Computed Fermi velocity and lattice parameter a of selected crystals of the WC type

Below are the Fermi velocity and lattice parameter a of 7 crystals of the WC type, each obtained from a BLYP calculation in SIESTA.

```
crystal  mean Fermi velocity (×10⁵ m/s)  a (Å)
VN                                 2.24  2.784
HfN                                3.08  3.138
TaC                                3.56  3.094
MoN                                5.62  2.922
MoC                                5.32  2.965
WC                                 5.08  2.963
MoP                                5.42  3.321
```

In this set, the Fermi velocity is no guide to the lattice parameter a. MoP has the largest lattice parameter a in the table (3.321 Å), and VN has the smallest lattice parameter a (2.784 Å).